Calculated formation energy and mean nearest-neighbour distance for crystals that contain antimony

The table below lists the formation energy and mean nearest-neighbour distance of 14 crystals that contain antimony, calculated with PBEsol in VASP 6.6.1.

<table>
<tr><th>crystal</th><th>structure</th><th>formation energy (eV/atom)</th><th>mean nearest-neighbour distance (Å)</th></tr>
<tr><td>Ga4In2Sb3N3</td><td>Cm</td><td>0.03</td><td>2.1809</td></tr>
<tr><td>BaMg2Sb2</td><td>Cmc2_1</td><td>-0.70</td><td>2.9722</td></tr>
<tr><td>LuPb2SbO6</td><td>P4/mmm</td><td>-1.80</td><td>2.1728</td></tr>
<tr><td>NaZnSb</td><td>P4/nmm</td><td>-0.28</td><td>2.9034</td></tr>
<tr><td>Al4Sb3P</td><td>Amm2</td><td>-0.17</td><td>2.5284</td></tr>
<tr><td>TaPb2SbO6</td><td>Amm2</td><td>-1.74</td><td>2.0642</td></tr>
<tr><td>Al6SbN5</td><td>Cm</td><td>-1.00</td><td>1.9315</td></tr>
<tr><td>InAu4Sb</td><td>F-43m</td><td>-0.01</td><td>2.9248</td></tr>
<tr><td>In8Sb3As4N</td><td>P3m1</td><td>0.01</td><td>2.5961</td></tr>
<tr><td>Al4In2Sb5N</td><td>P3m1</td><td>0.04</td><td>2.5164</td></tr>
<tr><td>Sr3Zn6Sb3AsP2</td><td>P31m</td><td>-0.53</td><td>2.6488</td></tr>
<tr><td>Ba2Ag2BiSb</td><td>P-3m1</td><td>-0.73</td><td>3.0731</td></tr>
<tr><td>GaIn3Sb4</td><td>P3m1</td><td>-0.06</td><td>2.7571</td></tr>
<tr><td>Cs4Sb3Br3</td><td>Cm</td><td>-1.00</td><td>3.2429</td></tr>
</table>

We found no clear connection between the mean nearest-neighbour distance and the formation energy of these crystals.

It was not shown by these calculations that all the crystals can be made. Some of them are only on paper.